Using SIESTA 5.4.2 with PBEsol+D3(BJ), effective electron mass and minimum direct gap were computed for 8 crystals of three elements, and these values make up the table below. All geometries come from an earlier relaxation with LDA. Mean atomic masses need no calculation of this kind, since they follow from the formula.

| crystal | structure | mean atomic mass (u) | electron mass (mₑ) | minimum direct gap (eV) |
|---|---|---|---|---|
| Si2CO6 | C2 | 18 | 0.60 | 6.53 |
| Si2GeO6 | C2 | 25 | 0.54 | 4.94 |
| Si2SnO6 | C2 | 30 | 0.55 | 3.62 |
| AlGa4N5 | R3m | 38 | 0.19 | 2.29 |
| AlGa4P5 | R3m | 46 | 0.38 | 1.85 |
| AlGa4As5 | R3m | 68 | 0.05 | 0.92 |
| K2SeBr6 | Fm-3m | 71 | 0.25 | 1.66 |
| AlGa4Sb5 | R3m | 91 | 0.03 | 0.39 |

Next, set minimum direct gap against mean atomic mass. On the whole, the crystals with a larger minimum direct gap are those with a lower mean atomic mass. Compare K2SeBr6 with AlGa4As5. With 1.66 eV against 0.92 eV, K2SeBr6 has the larger minimum direct gap, and still its mean atomic mass is higher: 71 u against 68 u.